The change in volume per atom and distance to the site's neighbours of 7 point defects in crystals that contain tellurium were computed with Quantum ESPRESSO, using rVV10, and are shown in the following table.

```
crystal      crystal structure                      defect  change in volume (%)  mean distance to neighbours (Å)
HgTe               zinc blende                       25% I                   7.2                             3.16
WMo3Te7Se                 P3m1                    16.7% Bi                   3.7                             3.16
WMoTe3S                   P3m1  Hf-doped, cell of 24 atoms                   2.4                             2.72
BiTe                     P-3m1   I-doped, cell of 36 atoms                   1.0                             3.33
Sc2GeSb2Te7               P3m1   I-doped, cell of 36 atoms                   0.9                             3.06
Ge2Sb2Te5                P-3m1                    12.5% Pb                  −0.3                             3.23
ScGe2SbTe5                P3m1  Se-doped, cell of 36 atoms                  −0.8                             2.83
```

We see no clear connection between the distance to the site's neighbours and the change in volume per atom of these crystals. No crystal in the table exceeds the distance to the site's neighbours of I-doped BiTe, which is 3.33 Å, and none falls below that of Hf-doped WMoTe3S, which is 2.72 Å.